Calculated band gap and reflectance at 589 nm of crystals that contain oxygen

Calculated band gap and reflectance at 589 nm for 7 crystals that contain oxygen are given in the table. The calculations used rev-vdW-DF2 as implemented in VASP.

```
crystal     structure  band gap (eV)  reflectance at 589 nm (%)
ScFeO3           P4mm          0.621                      22.95
Mg2ZnSn3O6         Pm          1.390                      27.52
SiPb5O8           P-1          2.007                      27.77
Sn2O3             R-3          2.441                      18.29
SiO2        CdI2 type          5.961                       7.83
GeSnO3            R-3          2.681                      16.98
MoO3           P2_1/m          1.762                      23.38
```

Of the crystals listed, SiPb5O8 has the highest reflectance at 589 nm, at 27.77 %, while SiO2 has the lowest, at 7.83 %. Crystals with a larger band gap tend to have a lower reflectance at 589 nm, although the trend is not strict. This does not hold for SiPb5O8 and ScFeO3. Although the band gap of SiPb5O8 is larger (2.007 eV compared with 0.621 eV), its reflectance at 589 nm is higher (27.77 % compared with 22.95 %).